Films that contain cadmium: electron affinity and band gap

This table holds the electron affinity and band gap of 9 films that contain cadmium. The numbers come from r2SCAN+D3(BJ) calculations run in VASP. The structures used here come from an earlier relaxation with PBEsol, which is another method.

| crystal | crystal structure | film | electron affinity (eV) | band gap (eV) |
|---|---|---|---|---|
| CdCN2(110) | I-42d | 10.3 Å | 3.60 | 2.545 |
| CdHgTeS(11-20) | P3m1 | 6.6 Å | 4.10 | 1.664 |
| Cd2PCl(11-20) | – | 9 Å, P at the surface | 4.27 | 1.229 |
| Cd4AsPCl2(11-20) | – | 9 Å, As at the surface | 4.20 | 1.177 |
| Cd4SbPCl2(11-20) | – | 9 Å, Sb at the surface | 4.14 | 1.080 |
| CdO(11-20) | wurtzite | 7.3 Å | 5.10 | 1.012 |
| MgCd3O4(010) | Amm2 | 13.0 Å | 4.86 | 0.771 |
| Mg2ZnCdO4(001) | – | 12 Å, Cd at the surface | 3.65 | 0.759 |
| Be2Cd3TeS4(100) | I-4m2 | 5.8 Å | 4.03 | 0.184 |

We find no clear link between band gap and electron affinity in this data.